**Calculated shear modulus and formation energy for crystals of space group C2/m**

Each row is one of 19 crystals of space group C2/m. The columns give shear modulus and formation energy. Every value was calculated with MACE-MPA-0, using MACE.

```
crystal     shear modulus (GPa)  formation energy (eV/atom)
LuScO3                       54                     -3.6948
Lu4HfSe4O4                   41                     -2.7800
In4TeSeO4                    26                     -1.1856
Sr2LaTaN4                    78                     -1.0742
Zr2Ta3C5                    217                     -0.7803
Ta6C5                       172                     -0.6795
SrLaGa8                      22                     -0.4748
Co2NiIrSi8                   52                     -0.4680
CdPbTe2                      18                     -0.3605
Ti3Al2Co2                    36                     -0.3522
Ta6MnCoC8                   126                     -0.2689
NbVGa6                       74                     -0.2198
CrWB8                       219                     -0.1765
Fe3Pt2                       56                     -0.1091
GaBiTe3                      10                     -0.0715
Ni4Pt                        88                     -0.0283
InCo2Sb                      53                      0.0042
FeNi6Os                     111                      0.0213
Co2Cu                        70                      0.1193
```

For formation energy, Co2Cu leads with 0.1193 eV/atom. LuScO3 comes last with -3.6948 eV/atom. No clear trend links the shear modulus to the formation energy here. A mean formation energy of -2.5535 eV/atom holds for the 3 crystals that contain oxygen. The remaining ones average -0.3074 eV/atom.